## Crystals of two elements: volume per atom, density and Fermi velocity

The 12 crystals of two elements in this table are compared by volume per atom, density and Fermi velocity. The calculations used AM05 and were run in VASP 6.6.1. The mean atomic masses are determined by the formulas, not by the calculations.

| crystal | structure | mean atomic mass (u) | volume per atom (Å³) | density (g/cm³) | mean Fermi velocity (×10⁵ m/s) |
|---|---|---|---|---|---|
| MnN | rock salt | 34.47 | 8.266 | 6.9 | 5.049 |
| TaNb | P4/mmm | 136.93 | 17.978 | 12.6 | 5.622 |
| AlFe3 | Fm-3m | 48.63 | 11.335 | 7.1 | 2.512 |
| NiCu | CsCl type | 61.12 | 10.816 | 9.4 | 1.899 |
| CuSe | zinc blende | 71.26 | 19.846 | 6.0 | 5.405 |
| NiAu | R-3m | 127.83 | 13.879 | 15.3 | 2.876 |
| AgPt | Pmmn | 151.48 | 15.668 | 16.1 | 6.991 |
| GaNi3 | Cu3Au type | 61.45 | 10.945 | 9.3 | 2.321 |
| TaMo3 | Cmmm | 117.20 | 15.783 | 12.3 | 7.166 |
| LuN2 | fluorite | 67.66 | 12.455 | 9.0 | 3.590 |
| CoPd | WC type | 82.68 | 12.699 | 10.8 | 3.282 |
| TiFe | CsCl type | 51.86 | 12.370 | 7.0 | 4.554 |

- Crystals with a larger volume per atom tend to have a higher mean atomic mass.
- The tendency does not hold for CuSe and NiAu. The volume per atom of CuSe, 19.846 Å³, is larger than that of NiAu, 13.879 Å³, but its mean atomic mass, 71.26 u, is lower than the 127.83 u of NiAu.
- In the same way, the mean atomic mass of AlFe3 (48.63 u) is lower than that of NiCu (61.12 u), even though AlFe3 has the larger volume per atom of the two (11.335 Å³ and 10.816 Å³ respectively).